**Crystals that contain chlorine and their calculated longitudinal speed of sound, Debye temperature and mean nearest-neighbour distance**

The table below lists the longitudinal speed of sound, Debye temperature and mean nearest-neighbour distance of 11 crystals that contain chlorine, all calculated with PET-OMat-S in UPET.

| crystal | longitudinal speed of sound (km/s) | elastic Debye temperature (K) | mean nearest-neighbour distance (Å) |
|---|---|---|---|
| K4NaAgCl6 (Cmmm) | 3.561 | 212.5 | 2.8995 |
| KNa2Cl3 (Immm) | 4.141 | 261.1 | 2.8674 |
| Ag3BrCl2 (Immm) | 2.985 | 139.9 | 2.7955 |
| CsGeBr2Cl (Cm) | 2.081 | 121.0 | 2.7746 |
| Sr4H4Br3Cl (I4mm) | 3.716 | 256.1 | 2.7345 |
| LaClO (P4/nmm) | 4.550 | 299.9 | 2.6595 |
| Li5BrCl4 (R-3m) | 4.803 | 356.6 | 2.6006 |
| Li4BrCl3 (C2/m) | 4.652 | 344.2 | 2.5623 |
| YClO (P4/nmm) | 4.963 | 332.6 | 2.5329 |
| Cu3BrCl2 (Immm) | 3.686 | 180.3 | 2.5303 |
| Zr2NCl (P-6m2) | 5.942 | 474.0 | 2.4432 |

Of the crystals listed, K4NaAgCl6 has the largest mean nearest-neighbour distance, 2.8995 Å, and Zr2NCl the smallest, 2.4432 Å. If the crystals are compared in pairs, the one with the higher longitudinal speed of sound mostly has the smaller mean nearest-neighbour distance. LaClO and Cu3BrCl2 go against this trend. LaClO has the higher longitudinal speed of sound of the two (4.550 km/s against 3.686 km/s), yet its mean nearest-neighbour distance, 2.6595 Å, is larger than that of Cu3BrCl2, 2.5303 Å. A further exception is found for K4NaAgCl6 and CsGeBr2Cl. The longitudinal speed of sound of K4NaAgCl6 is higher (3.561 km/s against 2.081 km/s), yet its mean nearest-neighbour distance is larger (2.8995 Å against 2.7746 Å).